### Computed ionisation energy, mean nearest-neighbour distance and minimum direct gap for films with (11-20) faces

Below are 10 films with (11-20) faces. For each one the table gives the ionisation energy, mean nearest-neighbour distance and minimum direct gap, as calculated with PBEsol+D3(BJ) in SIESTA 5.4.2.

```
crystal	crystal structure	film	ionisation energy (eV)	mean nearest-neighbour distance (Å)	minimum direct gap (eV)
Sr2IN(11-20)	R-3m	5.9 Å	2.3	2.6565	0.53
In2S3(11-20)	R-3c	6.6 Å	6.0	2.5156	0.78
KBiS2(11-20)	R-3m	6.2 Å	4.2	2.8447	0.79
Zn2AsBr(11-20)	R3m	8.1 Å	5.2	2.4046	1.36
AlInP2(11-20)	R3m	8.1 Å	5.4	2.3952	1.71
MgHgS2(11-20)	R3m	6.1 Å	5.8	2.4353	1.97
CdZnS2(11-20)	P3m1	7.9 Å	6.3	2.3444	2.41
CdS(11-20)	wurtzite	4.1 Å	6.1	2.4549	2.61
LaAgF4(11-20)	R-3m	6.2 Å	5.1	2.3321	2.88
RbLaF4(11-20)	R-3m	6.2 Å	6.7	2.3809	5.98
```

A larger mean nearest-neighbour distance mostly comes with a smaller minimum direct gap in this table, though not in every case. Exceptions exist. For CdS(11-20), the mean nearest-neighbour distance is 2.4549 Å and the minimum direct gap 2.61 eV, for AlInP2(11-20) they are 2.3952 Å and 1.71 eV, so the mean nearest-neighbour distance of CdS(11-20) is larger while its minimum direct gap is larger.

Despite nearly matching mean nearest-neighbour distance (2.3952 Å for AlInP2(11-20), 2.3809 Å for RbLaF4(11-20)), the two differ clearly in minimum direct gap, with 1.71 eV and 5.98 eV. At the top end of the minimum direct gap range sits RbLaF4(11-20) with 5.98 eV, and at the bottom end sits Sr2IN(11-20) with 0.53 eV.